Crystals that contain tin: mean nearest-neighbour distance and formation energy

The table below lists the mean nearest-neighbour distance and formation energy of 10 crystals that contain tin, as calculated with rSCAN in VASP.

```
crystal	structure	mean nearest-neighbour distance (Å)	formation energy (eV/atom)
Si2GeSnO8	Pmmm	1.83	-2.24
VSnO4	Pnc2	1.90	-2.23
TiSnO4	Pnc2	1.92	-2.62
Hf2GeSnO8	Cmm2	1.97	-2.84
BaAl2SnO6	P4/mmm	2.00	-2.52
Pd4GeSn	P-6m2	2.63	-0.43
Ti4PdPt3Sn4	P-43m	2.66	-0.85
SiSn2Pb5	P3m1	2.85	0.26
Cd3Ag2Sn	C2/m	2.99	0.05
Sn3PbTe4	Pm-3m	3.21	-0.32
```

A higher formation energy is usually accompanied by a larger mean nearest-neighbour distance in this table. Not every pair follows the trend. Si2GeSnO8, whose formation energy is higher than that of Hf2GeSnO8 (-2.24 eV/atom versus -2.84 eV/atom), has a mean nearest-neighbour distance of 1.83 Å, which is smaller than the 1.97 Å found for Hf2GeSnO8. At the upper end of the range of formation energies stands SiSn2Pb5 with 0.26 eV/atom, and at the lower end Hf2GeSnO8 with -2.84 eV/atom.

Not every crystal considered here is necessarily one that can be made, because calculations of this kind do not show this, and some exist only on paper.